For this report I calculated the volume per atom and maximum atomic spin moment of 9 crystals that contain manganese with PBE+U, using VASP, and the results are collected in the table. Unlike the other columns, the mean atomic mass comes from the formula and not from the calculations.

```
crystal     structure  mean atomic mass (u)  volume per atom (Å³)  max. spin moment of an atom (μB)
NaTi3MnO8          Cm                 26.89                 11.57                              3.84
MnTl3F6           R-3                 78.21                 20.52                              4.67
V3Mn4HgO12        R-3                 38.26                 10.86                              4.53
Mn2RuO4          Cmce                 39.28                 11.65                              4.59
BaMn2Al2O6      I-42m                 36.11                 17.23                              4.59
KMnSiO4            P1                 26.59                 15.54                              3.81
K2MnAs2O7     P-42_1m                 32.91                 17.80                              4.60
Eu13Mn4Hg7        R3m                149.97                 32.89                              6.83
Mn2Tl2O5       Cmc2_1                 66.51                 13.27                              4.62
```

Of all the crystals in the table, Eu13Mn4Hg7 has the largest volume per atom (32.89 Å³) and V3Mn4HgO12 the smallest (10.86 Å³). There is a rough trend in the table. The crystals with a larger volume per atom usually also have a larger maximum atomic spin moment. For BaMn2Al2O6 and Mn2Tl2O5, the relation is reversed. The volume per atom of BaMn2Al2O6 is larger (17.23 Å³ against 13.27 Å³), but its maximum atomic spin moment is smaller (4.59 μB against 4.62 μB).